**Computed formation energy and Debye temperature of crystals that contain cadmium**

I ran SevenNet-0 calculations in SevenNet 0.13.0 for 10 crystals that contain cadmium, and the table gives the formation energy and Debye temperature that came out of them.

```
crystal             formation energy (eV/atom)  elastic Debye temperature (K)
Rb2CdHgF6 (Fm-3m)                      -2.1947                            222
Mg3Zn2CdO6 (Cm)                        -1.9792                            416
CdO (wurtzite)                         -1.0338                            224
Li2CdSnS4 (I-42m)                      -0.8659                            249
HfCd2SiN4 (Pc)                         -0.6499                            361
Cd8Te4Se3S (P3m1)                      -0.5405                            140
ZnCd3Te2Se2 (P3m1)                     -0.5347                            154
Cd2TeSe (P4/mmm)                       -0.3721                            190
CdSiP2 (I-42d)                         -0.2255                            298
MgCdB4C4 (P2/m)                        -0.0422                            563
```

I find the highest formation energy for MgCdB4C4, -0.0422 eV/atom, and the lowest for Rb2CdHgF6, -2.1947 eV/atom. If I sort the crystals by Debye temperature, the formation energies show no clear pattern along the list. Rb2CdHgF6 and CdO have nearly the same Debye temperature, 222 K and 224 K, but clearly different formation energies: -2.1947 eV/atom and -1.0338 eV/atom.